The table below collects the calculated density, density of states near the Fermi level and volume per atom of 12 crystals of space group P-6m2 that contain nitrogen, obtained with PBEsol in VASP 6.6.1. The mean atomic mass is given by the chemical formula alone and was not calculated.

| crystal | density (g/cm³) | DOS within 0.2 eV of the Fermi level (states/eV per atom) | mean atomic mass (u) | volume per atom (Å³) |
|---|---|---|---|---|
| AlInSn4N2 | 6.943 | 0.4 | 80.6 | 19.3 |
| Sc2TiAgN4 | 4.910 | 0.2 | 37.7 | 12.8 |
| Ga2CuSnN4 | 6.502 | 0.2 | 47.2 | 12.1 |
| ScV2N2Cl | 4.875 | 0.7 | 35.1 | 11.9 |
| Ga2CuGeN4 | 6.324 | 0.1 | 41.5 | 10.9 |
| Nb4VC2N3 | 7.754 | 0.5 | 48.9 | 10.5 |
| Ga2CuSiN4 | 5.791 | 0.2 | 35.9 | 10.3 |
| Ru2WN3 | 11.720 | 0.7 | 71.3 | 10.1 |
| RuWCN | 12.890 | 0.7 | 77.7 | 10.0 |
| Ta2VN3 | 12.630 | 0.1 | 75.8 | 10.0 |
| VMo2N3 | 8.424 | 0.5 | 47.5 | 9.4 |
| Cr3W2N5 | 11.117 | 0.8 | 59.4 | 8.9 |

A higher density is, for the most part, accompanied by a smaller volume per atom. One exception is AlInSn4N2: its density is higher than that of ScV2N2Cl (6.943 g/cm³ against 4.875 g/cm³), yet its volume per atom, 19.3 Å³, is larger than that of ScV2N2Cl, 11.9 Å³. Heavier atoms explain why AlInSn4N2 is denser than ScV2N2Cl: its mean atomic mass is 80.6 u, against 35.1 u, while its volume per atom is the larger. In the series Ga2CuSiN4 10.3 Å³, Ga2CuGeN4 10.9 Å³, Ga2CuSnN4 12.1 Å³, the volume per atom increases steadily from one member to the next. The volume per atom ranges from 8.9 Å³ for Cr3W2N5 to 19.3 Å³ for AlInSn4N2.